## Calculated work function and maximum atomic spin moment of films with (001) faces

Here we collect 11 films with (001) faces. For each one the table gives the work function and maximum atomic spin moment, calculated with PBEsol using VASP. All structures used here were first relaxed with PBE.

| crystal | crystal structure | film | work function (eV) | max. spin moment of an atom (μB) |
|---|---|---|---|---|
| Mn2As(001) | P4/nmm | 12.6 Å | 3.649 | 3.38 |
| SrFePbO4(001) | – | 12 Å, Pb at the surface | 3.716 | 2.68 |
| Fe(001) | bcc | 7.1 Å | 3.936 | 2.95 |
| Ti2Fe(001) | – | 12 Å, Fe at the surface | 4.201 | 2.44 |
| MnSi(001) | P2_13 | 4.5 Å | 4.480 | 2.83 |
| SrMgFeO4(001) | – | 12 Å, Mg at the surface | 4.716 | 2.60 |
| Fe2CoNi(001) | Cmcm | 6.2 Å | 4.859 | 2.92 |
| Ni(001) | fcc | 5.3 Å | 4.987 | 0.75 |
| VO2(001) | rutile | 4.3 Å | 4.993 | 0.81 |
| MnP(001) | Pnma | 8.8 Å | 4.997 | 2.33 |
| Co2Ir(001) | C2/c | 10.4 Å | 5.275 | 1.75 |

The work function ranges from 3.649 eV for Mn2As(001) up to 5.275 eV for Co2Ir(001). Crystals with a larger work function tend to have a smaller maximum atomic spin moment, though not in every case. The tendency does not hold for Fe2CoNi(001) and Ti2Fe(001). The work function of Fe2CoNi(001) is 4.859 eV and that of Ti2Fe(001) is 4.201 eV, but the maximum atomic spin moment of Fe2CoNi(001) (2.92 μB) is larger than that of Ti2Fe(001) (2.44 μB). We see the same kind of exception with MnP(001) and Ni(001). With 4.997 eV, MnP(001) has a larger work function than Ni(001) at 4.987 eV, but MnP(001) has a maximum atomic spin moment of 2.33 μB, which is larger than the 0.75 μB found for Ni(001). Compare Ni(001) and MnP(001). Their work function is close (4.987 eV versus 4.997 eV), while their maximum atomic spin moment is not (0.75 μB versus 2.33 μB).